**Density, minimum optical phonon frequency, formation energy and Debye temperature of crystals of three elements**

The table below lists the density, minimum optical phonon frequency, formation energy and Debye temperature of 18 crystals of three elements, calculated with PET-OMAD-S in UPET 0.3.1.

```
crystal    structure  density (g/cm³)  min. optical phonon at Γ (cm⁻¹)  formation energy (eV/atom)  elastic Debye temperature (K)
ZnPbSe2         R-3m              7.8                            38.36                     −0.4549                         189.40
GeSeS     I2_12_12_1              4.1                            47.16                     −0.2762                         202.63
Al5AsP4           Cm              2.6                            89.00                     −0.5394                         474.81
LiZnPt2       P4/mmm             14.6                            96.37                     −0.5267                         280.93
HgCdTe2          R3m              6.8                            15.35                     −0.2543                         127.83
MgZn2N2        P-3m1              5.6                           145.38                     −0.2885                         494.88
YOs4Sb12        Im-3              9.5                           −53.07                     −0.1085                         248.74
Si7Ge3C4          Cm              3.9                            75.77                      0.1360                         615.22
Pb2TeS        P4/mmm              8.0                           −74.85                     −0.3825                         181.11
ZnHgSe2        P-4m2              6.9                            34.47                     −0.4233                         196.26
ZrTi6N7         C2/m              5.8                           176.38                     −1.9399                         790.76
Cd2HgS3         P3m1              5.8                            26.71                     −0.4835                         189.45
ZrTiSi2       Pmn2_1              5.1                           154.17                     −0.9291                         560.34
LaSb2As3       P-6m2              6.5                            49.12                     −0.3440                         221.55
CdPb3Te4        R-3m              8.1                            38.22                     −0.3431                         149.20
Sc2SnTe4       I-4m2              5.7                            26.15                     −0.8495                         233.44
InBiS2        P2_1/m              6.2                            35.86                     −0.4400                         178.55
AlCuAg          Imma              7.7                            40.68                     −0.1185                         366.78
```

There is a general tendency for the minimum optical phonon frequency and the Debye temperature to rise together, though not in every case. ZnPbSe2 and YOs4Sb12 go against this. The minimum optical phonon frequency of ZnPbSe2 is higher (38.36 cm⁻¹ against −53.07 cm⁻¹), but its Debye temperature is lower than that of YOs4Sb12 (189.40 K against 248.74 K). The lowest Debye temperature belongs to HgCdTe2, at 127.83 K. The highest belongs to ZrTi6N7, at 790.76 K. You will see some negative values among the phonon frequencies. These are how imaginary frequencies are written here, and an imaginary frequency tells us the structure is not stable as given.